## Table of band gaps for crystals of two elements

This table collects calculated values of band gaps for 10 crystals of two elements. The calculations used HSE06+D3(BJ) as implemented in VASP 6.6.1. A separate relaxation with r2SCAN+D3(BJ) supplied the crystal structures. The column of mean atomic masses is taken from the formulas rather than computed.

| crystal | structure | mean atomic mass (u) | band gap (eV) |
|---|---|---|---|
| C5F4 | P2_1/c | 15 | 4.01 |
| MoF6 | Pnma | 30 | 5.79 |
| SbP5 | Cm | 46 | 0.71 |
| SnS2 | P6_3mc | 61 | 2.18 |
| SiSe2 | Ibam | 62 | 2.67 |
| BeTe | R-3m | 68 | 2.54 |
| TiSe2 | Pa-3 | 69 | 0.00 |
| PBr5 | P4/nmm | 72 | 0.76 |
| HfS2 | Fd-3m | 81 | 1.34 |
| As2Te3 | Pnma | 107 | 0.50 |

As a rule, a higher mean atomic mass goes with a smaller band gap, though the rule need not hold for every pair. Compare BeTe with SbP5. The mean atomic mass is 68 u for BeTe and 46 u for SbP5. The band gap, however, is 2.54 eV for BeTe and 0.71 eV for SbP5, so it is larger for BeTe. Similar mean atomic masses need not mean similar band gaps. For BeTe and TiSe2 the mean atomic mass is 68 u and 69 u, while the band gap is 2.54 eV and 0.00 eV.